**Calculated minimum direct gap, shear modulus, longitudinal speed of sound and mean nearest-neighbour distance of crystals of four elements**

Below are minimum direct gap, shear modulus, longitudinal speed of sound and mean nearest-neighbour distance of 9 crystals of four elements, all computed with PBEsol in GPAW 26.7.0.

| crystal | minimum direct gap (eV) | shear modulus (GPa) | longitudinal speed of sound (km/s) | mean nearest-neighbour distance (Å) |
|---|---|---|---|---|
| CsRbSnCl6 (F-43m) | 2.52 | 6.8 | 2.489 | 2.7048 |
| KLiCdTe2 (I-4m2) | 1.35 | 8.3 | 2.660 | 3.0146 |
| ZnCdHgTe3 (P3m1) | 0.18 | 16.5 | 3.171 | 2.7177 |
| GeSn2Te2S (P3m1) | 0.18 | 27.7 | 3.621 | 2.8804 |
| Zn2CdTe2Se (I-4m2) | 0.79 | 20.6 | 3.701 | 2.5824 |
| BeCd2Te2S (I-4m2) | 0.95 | 21.4 | 3.894 | 2.5021 |
| Na2Mg2SbP (P4mm) | 0.85 | 19.6 | 4.567 | 2.8013 |
| Zr2HfPb3O9 (P3m1) | 2.98 | 58.2 | 4.943 | 2.1030 |
| LuScAl2O6 (P-3m1) | 4.04 | 97.8 | 7.640 | 1.9254 |

As shear modulus rises, longitudinal speed of sound mostly rises too. Compare GeSn2Te2S with Na2Mg2SbP. With 27.7 GPa, GeSn2Te2S has the higher shear modulus (against 19.6 GPa), yet its longitudinal speed of sound of 3.621 km/s is lower than the 4.567 km/s of Na2Mg2SbP. Of all entries, LuScAl2O6 has the highest shear modulus (97.8 GPa) and CsRbSnCl6 the lowest (6.8 GPa).